Volume per atom and density of crystals that contain selenium

Take 8 crystals that contain selenium. Their volume per atom and density were worked out with SevenNet-0+D3(BJ) in SevenNet 0.13.0, and that is what the table shows. The mean atomic mass is just the formula worked out, not something the calculations produce.

| crystal | mean atomic mass (u) | volume per atom (Å³) | density (g/cm³) |
|---|---|---|---|
| CsKMgSe2 (P-4m2) | 70.85 | 34.62 | 3.40 |
| Mg2GaAgSe4 (I-42m) | 67.76 | 25.35 | 4.44 |
| In2SeS (P-6m2) | 85.17 | 27.71 | 5.10 |
| AlAuSe2 (Pmn2_1) | 95.47 | 23.51 | 6.74 |
| Sb2Te2Se (R-3m) | 115.54 | 29.83 | 6.43 |
| Bi5SbSe6 (P3m1) | 136.71 | 29.00 | 7.83 |
| Sb2Te2Se (R3m) | 115.54 | 29.67 | 6.47 |
| Zn3BeSe4 (R3m) | 65.13 | 21.27 | 5.08 |

Looking across the table, a higher density tends to come with a higher mean atomic mass. Compare Zn3BeSe4 with CsKMgSe2. The density is higher for Zn3BeSe4 (5.08 g/cm³ against 3.40 g/cm³), but the mean atomic mass of Zn3BeSe4 is lower (65.13 u against 70.85 u). CsKMgSe2 is less dense than Zn3BeSe4 even though its atoms are heavier, and the reason is that they take up more room, with a volume per atom of 34.62 Å³ against 21.27 Å³.